**Tabulated effective electron masses of crystals that contain selenium**

The following table contains calculated values of the effective electron masses for 16 crystals that contain selenium. The calculations were performed in CP2K with PBE. All crystal structures had been relaxed with rev-vdW-DF2 before the present calculations were made. Unlike the other columns, the mean atomic mass derives from the chemical formula alone.

```
crystal    structure  mean atomic mass (u)  electron mass (mₑ)
WMo3Se4S4         Pm                  76.3               0.669
WMoSe4         P-3m1                  99.3               0.579
WMo2Se2S4       P3m1                  73.5               0.629
WMoSe2S2       P-6m2                  83.6               0.636
ZrPtSnSe6         R3                  97.6               1.250
WMoSe3S         P3m1                  91.5               0.536
Mo4Te5Se3       P3m1                 104.9               0.594
HgWSeO6      P-42_1m                  62.2               1.106
Ge3SnSe4          Pm                  81.6               0.223
WMo3Se8        P-6m2                  92.0               0.585
ZrHfPtSe6         R3                 104.3               0.645
Sc2Ge2Se5      P-3m1                  70.0               0.238
PtSnP2Se6         C2                  85.0               0.539
HfSnSeS3        P3m1                  78.7               0.438
CrWSe4         P-6m2                  92.0               1.434
Sn4Se3S           Pm                  93.0               0.163
```

- The effective electron mass ranges from 0.163 mₑ for Sn4Se3S to 1.434 mₑ for CrWSe4.
- The effective electron mass and the mean atomic mass of these crystals do not appear to be related in any clear way.
- The effective electron mass is nearly the same for WMoSe2S2 and ZrHfPtSe6 (0.636 mₑ and 0.645 mₑ), but their mean atomic masses differ clearly, at 83.6 u and 104.3 u.